Calculated formation energy, density and lattice parameter a of crystals of space group P3m1 that contain sulfur

Listed below are 12 crystals of space group P3m1 that contain sulfur with their formation energy, density and lattice parameter a. The values were calculated in GPAW at the PBE+D3(BJ) level. The mean atomic mass was obtained from the formula of each crystal, not from the calculations.

```
crystal	formation energy (eV/atom)	density (g/cm³)	mean atomic mass (u)	a (Å)
ReW2MoS8	-0.833	7.3	75.53	3.1482
Re2W2SeS7	-0.649	8.3	86.96	3.1503
W3MoSe6S2	-0.687	8.6	98.78	3.2446
Ta3MoSeS7	-1.097	6.9	78.52	3.2814
NbWSe3S	-0.780	7.6	90.95	3.3090
Nb4Se7S	-0.905	6.5	79.71	3.4029
HfTi4Se5S5	-1.297	5.1	61.67	3.4669
HfTi2SeS5	-1.451	4.8	57.05	3.4722
Ge4TeSe3S4	-0.225	5.1	65.27	3.5037
ZrTiSe2S2	-1.374	4.7	60.19	3.5583
TiSnTeS3	-0.810	4.8	65.06	3.6035
Zn3In2S6	-0.730	4.4	56.19	3.8626
```

Where the density was higher, the lattice parameter a was usually smaller. W3MoSe6S2 and ReW2MoS8 went against this. With a density of 8.6 g/cm³, W3MoSe6S2 exceeded ReW2MoS8, at 7.3 g/cm³, yet the lattice parameter a of W3MoSe6S2 was 3.2446 Å and thus larger than the 3.1482 Å of ReW2MoS8. Of the crystals in the table, Zn3In2S6 had the largest lattice parameter a, at 3.8626 Å, and ReW2MoS8 the smallest, at 3.1482 Å.